# Calculated shear modulus and lattice parameter b of crystals of space group Pmc2_1

Listed below are 14 crystals of space group Pmc2_1 together with their shear modulus and lattice parameter b. These values were obtained from calculations with PBE performed in VASP.

```
crystal  shear modulus (GPa)  b (Å)
Cu2ICl                 13.03  6.968
Cu2IBr                 13.45  7.189
ZnCdSe2                19.32  7.332
CdZnS2                 23.20  6.997
ZnCdO2                 27.23  6.072
GaAlSb2                28.82  7.579
Al2SbAs                32.55  7.304
In2PN                  36.88  6.743
Al2PN                  65.99  6.077
Ga2PN                  66.10  6.159
PdPtSi2                67.67  6.085
Ru2AsP                 76.13  6.472
NiIrSi2                76.81  5.978
CoPtSi2                95.46  5.960
```

The shear modulus was highest for CoPtSi2, at 95.46 GPa, and lowest for Cu2ICl, at 13.03 GPa. In most cases, a larger lattice parameter b was accompanied by a lower shear modulus.

This did not hold for GaAlSb2 and Cu2ICl. The lattice parameter b of GaAlSb2, 7.579 Å, exceeded that of Cu2ICl, 6.968 Å, but the shear modulus of GaAlSb2 was higher, at 28.82 GPa against 13.03 GPa. The tendency was also broken by Ru2AsP, whose lattice parameter b of 6.472 Å was larger than the 6.072 Å of ZnCdO2, even though its shear modulus was higher, at 76.13 GPa compared with 27.23 GPa for ZnCdO2. For ZnCdO2 and Al2PN, the lattice parameter b nearly coincided (6.072 Å against 6.077 Å), but the shear modulus did not (27.23 GPa against 65.99 GPa). The shear modulus showed no steady trend down the group in the series Al2PN 65.99 GPa, Ga2PN 66.10 GPa, In2PN 36.88 GPa. The 3 crystals that contain silicon had a mean shear modulus of 79.98 GPa, against 36.61 GPa for the others.